**Volume per atom, density and band gap of crystals of four elements**

This record gives calculated volume per atom, density and band gap for 7 crystals of four elements. The calculations were run in VASP with r2SCANh. The mean atomic mass was not a result of the calculations. It followed from the chemical formula.

| crystal | structure | volume per atom (Å³) | density (g/cm³) | band gap (eV) | mean atomic mass (u) |
|---|---|---|---|---|---|
| In2AgAsSe2 | I-4m2 | 28.05 | 5.63 | 0.591 | 95.1 |
| CdCu2SnS4 | I-42m | 21.17 | 4.77 | 1.015 | 60.8 |
| Cu2ZnSnS4 | I-4 | 19.80 | 4.61 | 1.253 | 54.9 |
| CdCu2SiTe4 | I-42m | 27.90 | 5.79 | 1.317 | 97.2 |
| Sc2AgAsSe2 | I-4m2 | 27.80 | 4.29 | 1.864 | 71.8 |
| LiAgB2S4 | I-4 | 15.42 | 3.56 | 2.963 | 33.1 |
| Li2CdSnS4 | I-42m | 22.56 | 3.43 | 3.055 | 46.7 |

A higher density mostly went together with a higher mean atomic mass. CdCu2SnS4 and Sc2AgAsSe2 went against this trend. CdCu2SnS4 had the higher density of the two (4.77 g/cm³ against 4.29 g/cm³), yet its mean atomic mass was lower: 60.8 u against 71.8 u. The lower density of Sc2AgAsSe2 compared with CdCu2SnS4 came from its volume per atom of 27.80 Å³, against 21.17 Å³. Density equals mean atomic mass divided by volume per atom, so the larger volume outweighed the heavier atoms of Sc2AgAsSe2. The density ranged from 3.43 g/cm³ for Li2CdSnS4 to 5.79 g/cm³ for CdCu2SiTe4. The 4 crystals that contain sulfur had a mean density of 4.09 g/cm³, the others one of 5.24 g/cm³.